Exercise: defect formation energy and maximum gap near the Fermi level for a set of point defects in crystals that contain nitrogen

The table below lists the defect formation energy and maximum gap near the Fermi level of 12 point defects in crystals that contain nitrogen, all calculated with PBEsol in VASP 6.6.1.

| crystal | crystal structure | defect | defect formation energy (eV) | max. gap near the Fermi level (eV) |
|---|---|---|---|---|
| Si3Ge3N8 | Pm | Ge-on-Si antisite (site 1 of 3), cell of 28 atoms | 2.374 | 3.2 |
| GaAlN2 | P3m1 | Ga-on-Al antisite (site 1 of 2), cell of 32 atoms | 1.779 | 2.7 |
| YScAl4N6 | Cm | Li interstitial, cell of 37 atoms | 1.985 | 2.4 |
| Ge2SiN4 | Imma | Ge-on-Si antisite, cell of 28 atoms | 2.581 | 2.3 |
| TiSiN2O | Cc | O vacancy, cell of 39 atoms | 5.631 | 1.6 |
| ZrHf2Sn3N8 | P1 | Zr-on-Sn antisite (site 2 of 3), cell of 28 atoms | -3.855 | 1.5 |
| ScAl2In3N6 | Cm | In-on-Al antisite (site 2 of 2), cell of 36 atoms | 2.594 | 1.1 |
| YSc2Ga2N5 | R-3m | H interstitial, cell of 31 atoms | 0.873 | 0.9 |
| Sc2Al2InN5 | R3m | Al-on-In antisite, cell of 40 atoms | -2.813 | 0.8 |
| Ta4SeS3N4 | I4mm | S vacancy (next to 4 N, 4 S and 5 Ta), cell of 23 atoms | 1.625 | 0.4 |
| ScAl2N3 | P3m1 | N-on-Al antisite (site 2 of 2), cell of 24 atoms | 8.727 | 0.4 |
| SiGe4SnN8 | R3m | N vacancy (next to 3 Ge and 1 Sn), cell of 27 atoms | 1.670 | 0.3 |

Of all the crystals listed, the Ge-on-Si antisite in Si3Ge3N8 has the largest maximum gap near the Fermi level (3.2 eV) and the N vacancy in SiGe4SnN8 the smallest (0.3 eV). No clear tendency links the maximum gaps near the Fermi level to the defect formation energies of these crystals. Each defect is neutral, and its energy is given for atoms exchanged with the pure elements.